**Electron affinity, minimum direct gap and ionisation energy of films with (001) faces**

The table below lists the electron affinity, minimum direct gap and ionisation energy of 13 films with (001) faces. I calculate all values with HSE06 in VASP 6.6.1. I relaxed the crystal structures beforehand with PBEsol, a different method from the one behind these values.

\begin{tabular}{lrrrrr}
\hline
crystal & crystal structure & film & electron affinity (eV) & minimum direct gap (eV) & ionisation energy (eV) \\
\hline
Ag2Te(001) & P2\_1/c & 11.4 Å & 4.044 & 0.4 & 4.407 \\
PbTe(001) & rock salt & 12.9 Å & 3.339 & 1.5 & 4.837 \\
CaTe(001) & rock salt & 12.6 Å & 2.623 & 2.5 & 5.145 \\
Mg3Ge2O5(001) & – & 10 Å, Ge at the surface & 2.891 & 3.4 & 5.598 \\
InS(001) & Pnnm & 5.9 Å & 4.599 & 1.7 & 5.887 \\
CsI(001) & rock salt & 7.6 Å & 1.242 & 4.9 & 6.156 \\
TiGeO4(001) & P-42\_1m & 17.6 Å & 3.591 & 3.3 & 6.864 \\
ZrO2(001) & P4\_2/mnm & 9.7 Å & 1.653 & 5.4 & 7.059 \\
KF(001) & rock salt & 10.6 Å & 0.828 & 6.7 & 7.550 \\
TiO2(001) & rutile & 5.9 Å & 3.561 & 4.3 & 7.847 \\
GeSnO4(001) & P2\_1/c & 4.9 Å & 6.077 & 2.5 & 8.511 \\
SiO2(001) & P4\_32\_12 & 8.8 Å & 4.018 & 5.3 & 9.327 \\
TiGe2O6(001) & C2 & 11.6 Å & 4.213 & 5.4 & 9.539 \\
\hline
\end{tabular}

The ionisation energy ranges from 4.407 eV for Ag2Te(001) up to 9.539 eV for TiGe2O6(001). As a rule, though not a strict one, a crystal with a higher ionisation energy also has a larger minimum direct gap.

Compare GeSnO4(001) with CsI(001). The ionisation energy is 8.511 eV for GeSnO4(001) and 6.156 eV for CsI(001). The minimum direct gap is 2.5 eV and 4.9 eV. So GeSnO4(001) has the higher ionisation energy and yet the smaller minimum direct gap. The mean ionisation energy is 4.796 eV among the crystals that contain tellurium (there are 3) and 7.434 eV among the others.